The table below lists the substitution energy and density of states near the Fermi level of 12 point defects in crystals that contain tin, all calculated with rev-vdW-DF2 in Quantum ESPRESSO 7.5.

\begin{tabular}{lrrrr}
\hline
crystal & crystal structure & defect & substitution energy (eV) & DOS within 0.4 eV of the Fermi level (states/eV per atom) \\
\hline
WSnSe4 & P-6m2 & Ta-doped, cell of 24 atoms & -1.22 & 0.378 \\
GeSn2Se6 & P-3m1 & Bi-doped, cell of 36 atoms & 0.86 & 0.384 \\
PtSnSe4 & P2/m & Zr-doped, cell of 24 atoms & -2.24 & 0.187 \\
SnO & P4/nmm & Hf-doped, cell of 32 atoms & -2.01 & 0.117 \\
NbW2SnS8 & P-6m2 & Se-doped, cell of 36 atoms & 0.51 & 0.258 \\
WSnTe4 & P-6m2 & In-doped, cell of 24 atoms & -0.02 & 0.402 \\
NbSnS4 & P3m1 & In-doped, cell of 24 atoms & 2.07 & 0.246 \\
NbSnSe2S2 & P3m1 & Ta-doped, cell of 24 atoms & 0.05 & 0.368 \\
GeSnSe4 & P2/m & Sb-doped, cell of 24 atoms & 0.06 & 0.334 \\
SnPbSeS & P3m1 & As-doped, cell of 36 atoms & 1.07 & 0.131 \\
CuSn3O4 & P4mm & Sb-doped, cell of 32 atoms & 0.20 & 0.117 \\
MoSnSe4 & P-6m2 & Sb-doped, cell of 24 atoms & 0.28 & 0.360 \\
\hline
\end{tabular}

Although the density of states near the Fermi level of Ta-doped WSnSe4 (0.378 states/eV per atom) is almost equal to that of Bi-doped GeSn2Se6 (0.384 states/eV per atom), their substitution energies differ markedly, at -1.22 eV and 0.86 eV. No evident connection between the density of states near the Fermi level and the substitution energy emerges from these data.

Only neutral defects are treated, and the energies assume that atoms are exchanged with the pure elements.